Below are 7 films that contain nitrogen with their ionisation energy, electron affinity and minimum direct gap. All values come from r2SCAN calculations run in VASP. Structures come from an earlier relaxation with PBE.

| crystal | crystal structure | film | ionisation energy (eV) | electron affinity (eV) | minimum direct gap (eV) |
|---|---|---|---|---|---|
| NaNO2(010) | Imm2 | 5.5 Å | 6.70 | 3.71 | 3.0 |
| AlN(10-10) | wurtzite | 13.6 Å | 5.85 | 2.72 | 3.3 |
| AlGa2In3N6(10-10) | P31m | 10.1 Å | 5.56 | 4.45 | 1.1 |
| LuN(001) | – | 10 Å, Lu at the surface | 3.44 | 2.72 | 0.7 |
| Sc2InN3(10-10) | P-3m1 | 11.3 Å | 3.77 | 3.32 | 0.5 |
| YScN2(110) | P4/mmm | 14.2 Å | 3.34 | 2.89 | 0.4 |
| Sc2Al5Ga3N10(11-20) | – | 8 Å, Sc at the surface | 4.48 | 1.80 | 2.7 |

The highest ionisation energy in the table belongs to NaNO2(010) (6.70 eV), the lowest to YScN2(110) (3.34 eV). Sorting by ionisation energy roughly sorts by minimum direct gap too: a higher ionisation energy mostly goes with a larger minimum direct gap. Compare NaNO2(010) and AlN(10-10): the ionisation energy of NaNO2(010) is higher (6.70 eV against 5.85 eV), while its minimum direct gap of 3.0 eV is smaller than the 3.3 eV of AlN(10-10). Averaged over the 3 crystals that contain scandium, the ionisation energy is 3.86 eV. For the rest it is 5.39 eV.